**Crystals that contain rhenium, calculated longitudinal speed of sound, Debye temperature and shear modulus**

Using CP2K with PBE, we computed the longitudinal speed of sound, Debye temperature and shear modulus of 7 crystals that contain rhenium. The table gives the values.

| crystal | longitudinal speed of sound (km/s) | elastic Debye temperature (K) | shear modulus (GPa) |
|---|---|---|---|
| K2ReCl6 (Fm-3m) | 2.627 | 159.34 | 6.7 |
| LiRePb2O6 (Fm-3m) | 3.971 | 285.38 | 36.4 |
| ReMoO6 (P4mm) | 7.337 | 561.20 | 93.8 |
| CrReW2O12 (I4/mmm) | 7.785 | 618.47 | 122.2 |
| NbRe2 (I4/mmm) | 5.350 | 371.03 | 127.0 |
| Re3W (P4/mmm) | 5.065 | 338.56 | 127.8 |
| ReW (Cmmm) | 5.158 | 361.83 | 145.6 |

The order of the crystals by Debye temperature matched their order by longitudinal speed of sound throughout. Of the crystals in the table, CrReW2O12 had the highest Debye temperature (618.47 K) and K2ReCl6 the lowest Debye temperature (159.34 K).